### Table of maximum gap near the Fermi level and outward shift of the neighbours across point defects in crystals that contain arsenic

The following table gives calculated maximum gap near the Fermi level and outward shift of the neighbours for 14 point defects in crystals that contain arsenic. The calculations used PBE and were carried out in VASP 6.6.1.

| crystal | crystal structure | defect | max. gap near the Fermi level (eV) | mean outward shift of neighbours (Å) |
|---|---|---|---|---|
| B5AsP2N2 | Cm | P-on-B antisite (site 3 of 5), cell of 40 atoms | 0.44 | 0.236 |
| AlIn4As5 | Cm | As vacancy (site 3 of 5), cell of 29 atoms | 0.36 | -0.291 |
| Al4AsP3 | Amm2 | As vacancy, −1% biaxial strain in the (001) plane, cell of 31 atoms | 0.75 | -0.191 |
| Al3In2SbAs4 | Cm | Sb-on-Al antisite (site 1 of 3), cell of 30 atoms | 0.27 | 0.266 |
| Al3As2P | P3m1 | Al vacancy (next to 3 As and 1 P), cell of 23 atoms | 1.08 | -0.090 |
| Al2AsP | P-4m2 | P-on-Al antisite, cell of 32 atoms | 0.60 | 0.054 |
| LiMgAs | half-Heusler | Li-on-Mg antisite, cell of 48 atoms | 1.39 | 0.009 |
| Al8As5P3 | Cm | As-on-P antisite (site 2 of 3), cell of 32 atoms | 1.39 | 0.058 |
| Cs3As5O9 | P31m | As vacancy (site 2 of 2), cell of 33 atoms | 2.47 | -0.104 |
| Mg6SbAs3 | Cm | Mg vacancy (site 1 of 6), cell of 29 atoms | 0.60 | 0.022 |
| Al2GaAs3 | P3m1 | Ga-on-Al antisite (site 3 of 4), cell of 36 atoms | 0.89 | 0.009 |
| KMgAs | P4/nmm | K vacancy, cell of 23 atoms | 1.23 | -0.013 |
| Al3Ga2As2P3 | Cm | P-on-Ga antisite (next to 3 As and 1 P), cell of 30 atoms | 0.79 | 0.054 |
| Al5GaInAs7 | Cm | As vacancy (site 3 of 7), cell of 27 atoms | 0.47 | -0.240 |

The outward shift of the neighbours spans a range from -0.291 Å for the As vacancy in AlIn4As5 up to 0.266 Å for the Sb-on-Al antisite in Al3In2SbAs4. Knowing the outward shift of the neighbours of a crystal in this set does not tell you much about its maximum gap near the Fermi level.